We calculated the effective hole mass and effective electron mass of 17 crystals that contain cadmium. The method was PBEsol, and the program was VASP. The results are in the table. These calculations did not show whether every crystal here can be made. Some exist only on paper.

| crystal | structure | hole mass (mₑ) | electron mass (mₑ) |
|---|---|---|---|
| ZnCdSi2S6 | R3 | 0.64 | 0.57 |
| MnZnCdS3 | Imm2 | 0.33 | 0.33 |
| Mg4CdO5 | Immm | 1.77 | 0.31 |
| Sc2Cd3SnO8 | Cm | 3.69 | 0.30 |
| Mg5Cd3S8 | P-42m | 0.55 | 0.22 |
| Mg2ZnCdSe2S2 | Cmm2 | 0.41 | 0.17 |
| Be3Cd3Se5S | P3m1 | 0.43 | 0.15 |
| Mg3Cd3Te4S2 | Pm | 0.30 | 0.15 |
| Mg3Zn2Cd5Se4S6 | P1 | 0.65 | 0.15 |
| CdSnSe2 | R3m | 0.69 | 0.14 |
| ZnCd5S6 | R3 | 0.33 | 0.13 |
| Mg2BeCd2HgSe6 | Pm | 0.28 | 0.12 |
| Mg2ZnCd3Te6 | P31m | 0.27 | 0.10 |
| Mg2Zn2Cd4Te5Se3 | Pm | 0.23 | 0.08 |
| Cd3TeSeS | Cc | 0.15 | 0.06 |
| Cd4TeSe2S | Pm | 0.16 | 0.06 |
| Cd8Te3Se4S | P3m1 | 0.14 | 0.05 |

Of all the crystals, ZnCdSi2S6 reached the largest effective electron mass: 0.57 mₑ. Cd8Te3Se4S had the smallest effective electron mass: 0.05 mₑ. A larger effective hole mass generally went with a larger effective electron mass. This was a tendency, not a strict rule. CdSnSe2 went against this. Its effective hole mass was larger than that of MnZnCdS3 (0.69 mₑ against 0.33 mₑ). Yet its effective electron mass was smaller: 0.14 mₑ against 0.33 mₑ. The mean effective electron mass was 0.11 mₑ for the 9 crystals that contain selenium. It was 0.26 mₑ for all other crystals.